We calculated the mean nearest-neighbour distance, density and band gap of 16 crystals that contain oxygen with r2SCAN in VASP 6.6.1, and the results are listed below. Unlike the other columns, the mean atomic mass needs no calculation: it comes straight from the formula.

| crystal | mean nearest-neighbour distance (Å) | mean atomic mass (u) | density (g/cm³) | band gap (eV) |
|---|---|---|---|---|
| ZrTiAl4O10 (Amm2) | 1.866 | 25.44 | 4.0 | 3.6 |
| TaNbW2S2O6 (Cm) | 2.054 | 66.80 | 8.4 | 0.0 |
| TaAlO4 (P2/c) | 1.898 | 45.32 | 7.5 | 4.2 |
| CuAg7O4 (R-3m) | 2.005 | 73.55 | 7.1 | 0.3 |
| ZrTi2Pb3O9 (Cmmm) | 2.095 | 63.50 | 8.1 | 2.5 |
| ZrHf2NbO8 (C2/m) | 2.057 | 55.76 | 7.5 | 0.0 |
| WPbO4 (Pnna) | 1.909 | 75.84 | 8.9 | 2.7 |
| ScGaO3 (R-3c) | 1.869 | 32.54 | 4.6 | 3.8 |
| Ag2MoO4 (spinel) | 1.977 | 53.67 | 6.2 | 2.4 |
| K2TeOF4 (Cmcm) | 2.169 | 37.22 | 3.6 | 5.4 |
| MnZnC2O6 (R-3) | 1.462 | 24.03 | 4.1 | 3.2 |
| Ba4ZrTiSn2O12 (I4/mmm) | 2.207 | 55.89 | 6.7 | 2.8 |
| Ba2In2O5 (Ima2) | 2.218 | 64.92 | 6.3 | 1.4 |
| Mg4ZnHgO6 (P-3m1) | 2.133 | 38.27 | 6.3 | 1.5 |
| K2CO3 (P6_3/mmc) | 1.788 | 23.03 | 2.4 | 4.1 |
| HfNbNO3 (P2_1) | 2.011 | 55.57 | 8.3 | 2.9 |

The density ranges from 2.4 g/cm³ for K2CO3 up to 8.9 g/cm³ for WPbO4. As a rule of thumb, the mean atomic mass tends to be higher where the density is higher. There are exceptions. Not every crystal fits, though. TaAlO4 has a higher density than Ba2In2O5 (7.5 g/cm³ against 6.3 g/cm³), yet a lower mean atomic mass (45.32 u against 64.92 u). Ba2In2O5 is less dense than TaAlO4 even though its atoms are heavier. The reason is that they take up more room: the volume per atom is 17.082 Å³ for Ba2In2O5 against 10.057 Å³ for TaAlO4. Since density is the mean atomic mass divided by the volume per atom, the extra room more than makes up for the extra mass. The mean density is 8.1 g/cm³ among the 3 crystals that contain niobium, compared with 5.8 g/cm³ among the rest.